Using r2SCAN in VASP, we calculated the minimum direct gaps of 11 crystals that contain germanium, and the results are listed below. For the record, PBE was used to relax the crystal structures before these values were calculated. The mean atomic mass is not a calculated result. It follows directly from the formula.

```
crystal           mean atomic mass (u)  minimum direct gap (eV)
GeTe4C (C2)                      99.17                    0.704
Ge3Sn3N8 (P-6)                   49.01                    0.961
GeO2 (Pa-3)                      34.88                    1.298
Zr3GeO8 (P-4m2)                  39.52                    1.356
SiGe7Sn2C10 (C2)                 44.70                    1.720
TiGe2SnO6 (Pmm2)                 40.78                    2.305
ZrSiGe2O8 (P-1)                  32.71                    2.690
GeCO4 (F-43m)                    24.77                    3.793
Al2SiGeO7 (Cm)                   24.24                    4.135
Mg2HfGeO6 (R3)                   39.57                    4.695
LiGeBO4 (I-4)                    22.05                    5.527
```

At the top end of the minimum direct gap range sits LiGeBO4 with 5.527 eV, and at the bottom end sits GeTe4C with 0.704 eV. There is a general tendency for the mean atomic mass to be lower in crystals whose minimum direct gap is larger. Exceptions exist. For TiGe2SnO6, the minimum direct gap is 2.305 eV and the mean atomic mass 40.78 u, for GeO2 they are 1.298 eV and 34.88 u, so the minimum direct gap of TiGe2SnO6 is larger while its mean atomic mass is higher. A mean minimum direct gap of 3.225 eV applies to the 8 crystals that contain oxygen, against 1.128 eV for all other entries.